**A table of density, mean nearest-neighbour distance and minimum direct gap for crystals of two elements**

Collected here are 14 crystals of two elements together with their density, mean nearest-neighbour distance and minimum direct gap, as calculated in GPAW with PBE.

| crystal | structure | density (g/cm³) | mean nearest-neighbour distance (Å) | minimum direct gap (eV) |
|---|---|---|---|---|
| Li3N | P6_3/mmc | 1.63 | 2.073 | 2.2 |
| CaH2 | P6_3/mmc | 2.08 | 2.325 | 2.4 |
| AlP | wurtzite | 2.30 | 2.384 | 2.3 |
| Si3Ge | C2/m | 3.06 | 2.386 | 0.8 |
| LiI | wurtzite | 3.31 | 2.793 | 4.4 |
| SbF3 | ReO3 type | 3.43 | 2.212 | 1.6 |
| BaCl2 | P-62m | 3.82 | 3.178 | 4.6 |
| CdF2 | rutile | 5.22 | 2.253 | 2.9 |
| PbTe | zinc blende | 5.67 | 3.170 | 1.2 |
| ZnTe | P6_422 | 6.05 | 2.710 | 0.3 |
| PbTe | P6_3/mmc | 6.38 | 3.186 | 1.1 |
| SnO2 | P4_2/nmc | 7.06 | 2.040 | 0.9 |
| PbF2 | fluorite | 7.57 | 2.595 | 4.5 |
| NbN | I4_1md | 8.16 | 2.220 | 0.7 |

Knowing the mean nearest-neighbour distance of one of these crystals tells us little about its minimum direct gap. For BaCl2 and PbTe (zinc blende), the mean nearest-neighbour distances nearly agree at 3.178 Å and 3.170 Å, while the minimum direct gaps, 4.6 eV and 1.2 eV, are clearly apart. Of the crystals in the table, PbTe (P6_3/mmc) has the largest mean nearest-neighbour distance, at 3.186 Å, while SnO2 has the smallest, at 2.040 Å.